For 8 crystals of space group F-43m, the shear modulus and Debye temperature were calculated with PBEsol in VASP 6.6.1. The results are given below.

```
crystal,shear modulus (GPa),elastic Debye temperature (K)
Be5Co,140,1017.04
CaLaTiAlO6,120,706.65
ZrNi4Cu,93,468.06
LaScAl4,44,403.11
CsKNaAlH6,21,378.27
TiAlIrW,85,351.51
LuAlNiRe,47,265.90
LuYZnOs,44,247.65
```

As a rule, the shear modulus rises as the Debye temperature rises, although individual crystals deviate. Compare LaScAl4 and TiAlIrW: the Debye temperature is 403.11 K for LaScAl4 and 351.51 K for TiAlIrW, so LaScAl4 has the higher Debye temperature. Its shear modulus is nevertheless lower, at 44 GPa against 85 GPa.